Listed below are the degree of spin polarisation near the Fermi level, net spin moment per atom and mean nearest-neighbour distance of 6 crystals that contain sulfur. None of the values is taken from experiment: each was calculated with PBE+D3(BJ), with VASP 6.6.1 used for the runs.

```
crystal            degree of spin polarisation (%)  net moment per atom (μB)  mean nearest-neighbour distance (Å)
VPtS4 (P2/m)                                 80.43                       0.2                                2.372
VWSe2S2 (P3m1)                               57.38                       0.1                                2.418
VMoSe3S (P3m1)                               32.90                       0.1                                2.459
VSeS (P-3m1)                                 23.45                       0.3                                2.384
ReWSe2S2 (P-6m2)                             14.12                       0.1                                2.462
ReMoSe2S2 (P-6m2)                             7.40                       0.1                                2.469
```

As a rule, though not without exceptions, the degree of spin polarisation near the Fermi level is lower for those crystals whose mean nearest-neighbour distance is larger. The trend does not hold for VWSe2S2 and VSeS: although VWSe2S2 has the larger mean nearest-neighbour distance of the two (2.418 Å against 2.384 Å), its degree of spin polarisation near the Fermi level of 57.38 % is higher than the 23.45 % of VSeS. Of the crystals listed, VPtS4 has the highest degree of spin polarisation near the Fermi level (80.43 %), while ReMoSe2S2 has the lowest degree of spin polarisation near the Fermi level (7.40 %).